Calculated formation energy and maximum zone-centre phonon frequency without LO shift of crystals that contain indium

We calculate the formation energy and maximum zone-centre phonon frequency without LO shift of 10 crystals that contain indium with PET-MAD-S 1.6, using UPET, and collect the values in the table below.

```
crystal,formation energy (eV/atom),"max. phonon at Γ, no LO shift (cm⁻¹)"
La5In3 (P6_3/mcm),-0.4882,117
AlGa2In3As6 (P3m1),-0.4132,368
In5As2P3 (C2),-0.3757,322
In2GeTe2S2 (Imm2),-0.3008,276
GaIn5BiP5 (Pmm2),-0.2973,338
In3Sb2As (I-4m2),-0.2668,196
NaIn3 (Cu3Au type),-0.1667,185
In2Au2PdSb (P-4m2),-0.1188,159
InCuPd2 (P3m1),0.0276,236
In4BAs2N3 (R3m),0.2591,1268
```

Across the table, the formation energy gives no clear indication of the maximum zone-centre phonon frequency without LO shift. The formation energy is highest for In4BAs2N3, at 0.2591 eV/atom, and lowest for La5In3, at −0.4882 eV/atom.